Density and band gap of crystals that contain sulfur

Here you find 10 crystals that contain sulfur, each with its density and band gap. These numbers come from TPSS calculations run in VASP.

| crystal | density (g/cm³) | band gap (eV) |
|---|---|---|
| Hf2SN2 (P-3m1) | 9.711 | 0.928 |
| PbSeS (Ima2) | 6.949 | 0.000 |
| CsIrS2 (R-3m) | 6.149 | 0.000 |
| Ga2In6Te7S (Amm2) | 6.023 | 0.000 |
| Sn2SeS (R-3m) | 5.572 | 0.000 |
| Ge2SeS (R-3m) | 5.185 | 0.000 |
| CdZnS2 (P-4m2) | 4.391 | 1.561 |
| Mg3CdSe2S2 (Cm) | 3.307 | 2.384 |
| BeSO4 (I-4) | 2.349 | 7.316 |
| MgS (P6_3mc) | 2.036 | 3.622 |

Hf2SN2 has the highest density of all entries (9.711 g/cm³), while MgS has the lowest (2.036 g/cm³). Crystals with a larger band gap mostly have a lower density. An exception: Hf2SN2 has a band gap of 0.928 eV and Ga2In6Te7S one of 0.000 eV, so the band gap of Hf2SN2 is larger. Even so, the density of Hf2SN2 (9.711 g/cm³) is higher than that of Ga2In6Te7S (6.023 g/cm³).